The table below lists formation energy, effective hole mass and minimum direct gap for 10 crystals that contain zirconium, all calculated with r2SCAN in the unnamed plane-wave code.

| crystal | structure | formation energy (eV/atom) | hole mass (mₑ) | minimum direct gap (eV) |
|---|---|---|---|---|
| Zr2HfTiSe8 | P-4m2 | −1.1558 | 0.253 | 0.33 |
| ZrTiPb2O6 | P4mm | −2.6291 | 0.567 | 3.38 |
| Zr2GeSnO8 | I-42m | −2.7288 | 2.072 | 3.38 |
| ZrHf3O8 | P1 | −3.7685 | 1.919 | 4.90 |
| ZrTiO4 | I-4m2 | −3.4836 | 2.724 | 2.93 |
| Zr2TiSiO8 | Cmmm | −3.2633 | 1.979 | 2.06 |
| ZrTiCo2Sb2 | P-4m2 | −0.7067 | 1.123 | 1.26 |
| ZrTiPb2O6 | Fm-3m | −2.6030 | 0.476 | 2.89 |
| ZrHf2SnSe8 | I-42m | −1.0463 | 0.494 | 1.07 |
| ZrHfTi2O8 | Pmmm | −3.4600 | 2.295 | 2.30 |

In general, a larger effective hole mass goes with a lower formation energy in this table. An exception shows up with ZrTiCo2Sb2, whose effective hole mass of 1.123 mₑ is larger than that of ZrTiPb2O6 (Fm-3m) (0.476 mₑ). Its formation energy, −0.7067 eV/atom, is nonetheless higher than the −2.6030 eV/atom of ZrTiPb2O6 (Fm-3m). The 7 crystals that contain oxygen have a mean formation energy of −3.1338 eV/atom, the others one of −0.9696 eV/atom.